Surface energy and density of states near the Fermi level across films with (010) faces that contain platinum

The table lists the surface energy and density of states near the Fermi level of 16 films with (010) faces that contain platinum, calculated with PBE in SIESTA.

\begin{tabular}{lrrrr}
\hline
crystal & crystal structure & film & surface energy (J/m²) & DOS within 0.2 eV of the Fermi level (states/eV per atom) \\
\hline
TiPtSi2(010) & Pmc2\_1 & 4.7 Å & 1.346 & 0.747 \\
AuPtSn8(010) & C222 & 11.8 Å & 0.402 & 0.449 \\
NiPtRu2(010) & C2/m & 6.7 Å & 2.605 & 1.819 \\
NiPtSi2(010) & Pmc2\_1 & 11.7 Å & 2.099 & 0.499 \\
VNiPt(010) & Imm2 & 3.7 Å & 2.959 & 2.127 \\
NiCu2Pt(010) & C2/m & 8.0 Å & 2.258 & 1.026 \\
Mg2PdPt(010) & C2/m & 7.5 Å & 1.222 & 0.378 \\
Fe3CoNiPt(010) & Amm2 & 7.4 Å & 2.549 & 1.096 \\
PtGe2(010) & Pnnm & 15.7 Å & 1.107 & 0.446 \\
TiAl2CoPt2(010) & Amm2 & 3.9 Å & 1.910 & 0.659 \\
PtSi(010) & Pnma & 5.5 Å & 1.549 & 0.395 \\
Fe2NiPt(010) & C2/m & 8.0 Å & 2.346 & 0.952 \\
VPt2(010) & Immm & 9.5 Å & 2.841 & 1.168 \\
NiPtSiGe(010) & P2\_1/m & 5.4 Å & 1.492 & 0.573 \\
Zr2NiPt(010) & P2\_1/m & 4.2 Å & 1.928 & 0.910 \\
PtIrO4(010) & Cmmm & 12.9 Å & 1.251 & 0.599 \\
\hline
\end{tabular}

- Density of states near the Fermi level and surface energy broadly go together in this set, with a higher density of states near the Fermi level usually matched by a higher surface energy.
- The tendency does not hold for TiPtSi2(010) compared with NiPtSi2(010). Although the density of states near the Fermi level of TiPtSi2(010) is higher, 0.747 states/eV per atom as opposed to 0.499 states/eV per atom, its surface energy of 1.346 J/m² is lower than the 2.099 J/m² of NiPtSi2(010).
- A further exception concerns PtIrO4(010) and PtSi(010). PtIrO4(010) has the higher density of states near the Fermi level (0.599 states/eV per atom against 0.395 states/eV per atom), yet its surface energy (1.251 J/m²) is lower than that of PtSi(010) (1.549 J/m²).
- Of all entries, the surface energy is highest for VNiPt(010), at 2.959 J/m², and lowest for AuPtSn8(010), at 0.402 J/m².